Crystals that contain iron: degree of spin polarisation near the Fermi level, density of states near the Fermi level and maximum atomic spin moment

We calculated the degree of spin polarisation near the Fermi level, density of states near the Fermi level and maximum atomic spin moment of 11 crystals that contain iron. The method was AM05, and the program was Quantum ESPRESSO. The crystal structures were relaxed beforehand with PBE.

| crystal | degree of spin polarisation (%) | DOS within 0.2 eV of the Fermi level (states/eV per atom) | max. spin moment of an atom (μB) |
|---|---|---|---|
| FeNi (CsCl type) | 82 | 1.668 | 2.75 |
| Fe3Co (Cu3Au type) | 71 | 1.256 | 2.62 |
| Fe3Pt (Cu3Au type) | 64 | 1.098 | 2.78 |
| FeCo (CsCl type) | 63 | 0.773 | 2.75 |
| Fe2CoPd (P4/mmm) | 60 | 0.753 | 2.84 |
| Fe3CoB4 (Imm2) | 59 | 0.609 | 1.54 |
| FeCoB2 (I-4m2) | 50 | 0.532 | 1.58 |
| MnFe2 (Fmmm) | 49 | 1.175 | 2.27 |
| FeSb (NiAs type) | 45 | 1.012 | 1.37 |
| MnFeNi6 (P4/mmm) | 34 | 0.820 | 3.18 |
| Fe2Ni3Pt2 (I4/mmm) | 10 | 1.718 | 2.85 |

The data give no sign of a systematic connection between degree of spin polarisation near the Fermi level and maximum atomic spin moment.